## Mean nearest-neighbour distance and effective hole mass of crystals of space group R3m

For 9 crystals of space group R3m, the mean nearest-neighbour distance and effective hole mass were calculated at the TPSS level using VASP. The results are collected in the following table. Note on the columns: the mean atomic mass is obtained from the formula, not from the calculations.

```
crystal    mean nearest-neighbour distance (Å)  mean atomic mass (u)  hole mass (mₑ)
ScAlO3                                  1.8756                  24.0           0.997
IrHS2                                   1.8582                  64.3           0.989
Sc2AlGaN4                               2.1543                  30.3           0.615
Sc2AlInN4                               2.2018                  36.0           0.604
AlPN2                                   1.8307                  21.5           0.422
AlBP2                                   2.0890                  24.9           0.357
SnC                                     2.2003                  65.4           0.144
MgHgTeSe                                2.7159                 107.9           0.121
AlInAs2                                 2.5151                  72.9           0.116
```

As a rule, though not without exception, a crystal with a larger mean nearest-neighbour distance has a smaller effective hole mass. Compare ScAlO3 and AlPN2: the mean nearest-neighbour distance is 1.8756 Å for ScAlO3 and 1.8307 Å for AlPN2, so ScAlO3 has the larger mean nearest-neighbour distance. Its effective hole mass, however, is larger: 0.997 mₑ against 0.422 mₑ. The mean nearest-neighbour distance hardly separates IrHS2 (1.8582 Å) from AlPN2 (1.8307 Å). The effective hole mass does: 0.989 mₑ against 0.422 mₑ.